Results for point defects in crystals that contain nitrogen: change in volume per atom, substitution energy and distance to the site's neighbours

For 20 point defects in crystals that contain nitrogen, the change in volume per atom, substitution energy and distance to the site's neighbours come from calculations with LDA in the unnamed plane-wave code. The table collects them.

```
crystal     crystal structure                                                              defect  change in volume (%)  substitution energy (eV)  mean distance to neighbours (Å)
H4NF                   P6_3mc                                          Si-doped, cell of 36 atoms                 9.010                      7.03                            1.569
ZrHf2Ti2N5                R3m                                          Sn-doped, cell of 40 atoms                 0.826                      6.75                            2.251
YIn3N4                  Pm-3m                                          Si-doped, cell of 32 atoms                 4.804                      4.70                            2.549
Al2Ga4PN5                P3m1                                          Sn-doped, cell of 48 atoms                 2.196                      4.55                            2.099
Zr2NbMoN4                Pmm2                                          Pb-doped, cell of 32 atoms                 2.828                      4.41                            2.459
Y2ScAlN4                 R-3m                                           C-doped, cell of 32 atoms                 0.777                      4.23                            2.292
InN                  wurtzite                                          Hg-doped, cell of 36 atoms                 0.475                      3.33                            2.242
Ga4PN3                  P-43m                                           C-doped, cell of 32 atoms                 0.390                      3.09                            1.985
Nb2CN                   P-6m2                                           B-doped, cell of 48 atoms                 0.456                      1.38                            2.241
Sc2InN3                 P-3m1  Zn-doped, +3% biaxial strain in the (0001) plane, cell of 24 atoms                -1.274                      1.15                            2.304
TaCr3CN3                 P3m1                                           B-doped, cell of 32 atoms                 0.588                      0.56                            2.157
Hf3Ti3N4O6               Amm2                                           F-doped, cell of 48 atoms                 0.391                      0.11                            2.140
Ti6C5N                   C2/m                                           S-doped, cell of 36 atoms                 2.590                     -0.30                            2.281
Ta2NbN3                   R32                                          Hf-doped, cell of 24 atoms                 0.642                     -0.36                            2.234
Si3Ge3N8                 Imm2                                          Al-doped, cell of 28 atoms                 0.224                     -0.74                            1.861
Al2Ga2PN3                  Pm                                           O-doped, cell of 32 atoms                 1.340                     -1.38                            2.141
Ta2W2CN3                 Cmm2                                          Nb-doped, cell of 32 atoms                 0.376                     -1.91                            2.202
MoN                    P6_3mc                                          Ti-doped, cell of 32 atoms                -0.450                     -2.42                            2.129
YSc2In2N5                Imm2                                           O-doped, cell of 30 atoms                -0.013                     -2.58                            2.321
Sc3In2N5                 R-3m                                          Al-doped, cell of 30 atoms                -2.281                     -2.59                            2.133
```

As a tendency, the change in volume per atom is larger in crystals whose substitution energy is higher. C-doped Ga4PN3 and O-doped Al2Ga2PN3 break the tendency. With 3.09 eV, C-doped Ga4PN3 has a higher substitution energy than O-doped Al2Ga2PN3, which has -1.38 eV. Yet the change in volume per atom of C-doped Ga4PN3, 0.390 %, is smaller than that of O-doped Al2Ga2PN3, 1.340 %. At the top of the range in substitution energy is Si-doped H4NF, with 7.03 eV. At the bottom is Al-doped Sc3In2N5, with -2.59 eV.